The table lists the density and lattice parameter a of 8 crystals of space group Pm that contain selenium, calculated with AM05 in SIESTA 5.4.2.

```json
[
  {"crystal": "Cd4Te3Se", "density (g/cm³)": 5.79, "a (Å)": 7.367},
  {"crystal": "MgZn3Te2SeS", "density (g/cm³)": 4.67, "a (Å)": 6.904},
  {"crystal": "Mg3ZnTe2SeS", "density (g/cm³)": 3.71, "a (Å)": 7.035},
  {"crystal": "Mg4Te2SeS", "density (g/cm³)": 3.28, "a (Å)": 7.045},
  {"crystal": "ZnBe3SeO3", "density (g/cm³)": 4.16, "a (Å)": 5.184},
  {"crystal": "Zn4Te2SeS", "density (g/cm³)": 5.20, "a (Å)": 6.765},
  {"crystal": "Mg2Zn2Te2SeS", "density (g/cm³)": 4.18, "a (Å)": 7.009},
  {"crystal": "Rb2Se2SN2O3", "density (g/cm³)": 2.88, "a (Å)": 5.698}
]
```

The lattice parameter a is largest for Cd4Te3Se and smallest for ZnBe3SeO3, with values of 7.367 Å and 5.184 Å. Knowing the lattice parameter a of a crystal in this table says little about its density. Averaged over the 4 crystals that contain magnesium, the lattice parameter a is 6.998 Å. For the rest it is 6.253 Å.